### Computed values of bulk modulus and minimum optical phonon frequency across crystals that contain scandium

This section reports calculated bulk modulus and minimum optical phonon frequency for 10 crystals that contain scandium. All values were obtained with MACE-MPA-0 as implemented in MACE 0.3.16.

| crystal | structure | bulk modulus (GPa) | min. optical phonon at Γ (cm⁻¹) |
|---|---|---|---|
| ScInN2 | Pmn2_1 | 121.4 | 93.69 |
| LaScMn2O6 | P-3m1 | 146.3 | 21.37 |
| ScZn4AlO7 | P6_3/mmc | 154.6 | 26.15 |
| Sc5InN6 | P-6m2 | 157.4 | 104.01 |
| Sc2TaNbO8 | Pnc2 | 185.7 | 72.23 |
| Y2ScAlN4 | R-3m | 185.8 | 99.92 |
| YSc2Al2N5 | R-3m | 203.4 | 95.96 |
| ScTaO4 | P2_1 | 203.5 | 105.27 |
| NaScTa2O6 | Fm-3m | 207.2 | -269.71 |
| ScTi3O4 | Cmmm | 214.4 | -171.42 |

For the crystals listed, the minimum optical phonon frequency gives no reliable indication of the bulk modulus. Sc5InN6 and ScTaO4 have nearly the same minimum optical phonon frequency (104.01 cm⁻¹ and 105.27 cm⁻¹), yet their bulk moduli differ clearly, at 157.4 GPa and 203.5 GPa. At the two ends of the range in bulk modulus are ScInN2, with 121.4 GPa, and ScTi3O4, with 214.4 GPa. By convention, imaginary phonon frequencies appear in the table below as negative values, and a structure with such a mode is not stable in this form.